Formation energy, density and volume per atom computed for crystals that contain vanadium

Here are 10 crystals that contain vanadium with their formation energy, density and volume per atom. The values were calculated with r2SCAN, using VASP. I should add that the mean atomic mass was not calculated in the runs. You get it from the formula alone.

<table>
<tr><th>crystal</th><th>formation energy (eV/atom)</th><th>mean atomic mass (u)</th><th>density (g/cm³)</th><th>volume per atom (Å³)</th></tr>
<tr><td>NbVSn2O8 (Immm)</td><td>-2.3685</td><td>42.44</td><td>6.04</td><td>11.7</td></tr>
<tr><td>VZnAsO6 (Cm)</td><td>-1.8407</td><td>31.92</td><td>4.45</td><td>11.9</td></tr>
<tr><td>Hf2VC3 (P2_1/m)</td><td>-0.8939</td><td>73.99</td><td>10.91</td><td>11.3</td></tr>
<tr><td>HfTa2NbV2C4 (Pm)</td><td>-0.6730</td><td>78.32</td><td>10.64</td><td>12.2</td></tr>
<tr><td>TaV4Si3 (I4/mcm)</td><td>-0.5181</td><td>58.62</td><td>7.14</td><td>13.6</td></tr>
<tr><td>Hf7VSi8 (Pmmm)</td><td>-0.4018</td><td>95.32</td><td>9.35</td><td>16.9</td></tr>
<tr><td>HfTiV4H8 (I-4)</td><td>-0.3346</td><td>31.30</td><td>6.67</td><td>7.8</td></tr>
<tr><td>VW3Si8 (Immm)</td><td>-0.3324</td><td>68.93</td><td>8.66</td><td>13.2</td></tr>
<tr><td>VCr5Si2 (P-4m2)</td><td>-0.2338</td><td>45.89</td><td>6.67</td><td>11.4</td></tr>
<tr><td>TaVPC (P-6m2)</td><td>-0.0827</td><td>68.72</td><td>7.41</td><td>15.4</td></tr>
</table>

As a rough guide, the crystals whose mean atomic mass is higher are mostly also the ones whose density is higher. The tendency does not hold for Hf7VSi8 and Hf2VC3. Although Hf7VSi8 has a higher mean atomic mass (95.32 u against 73.99 u), its density (9.35 g/cm³) is lower than that of Hf2VC3 (10.91 g/cm³). Hf7VSi8 is less dense than Hf2VC3 even with its heavier atoms. The whole explanation is volume: Hf7VSi8 has 16.9 Å³ per atom, Hf2VC3 has 11.3 Å³. Density being mean atomic mass over volume per atom, the larger volume decides it. The density is highest for Hf2VC3 (10.91 g/cm³) and lowest for VZnAsO6 (4.45 g/cm³). The 4 crystals that contain hafnium have a mean density of 9.39 g/cm³, the others one of 6.73 g/cm³.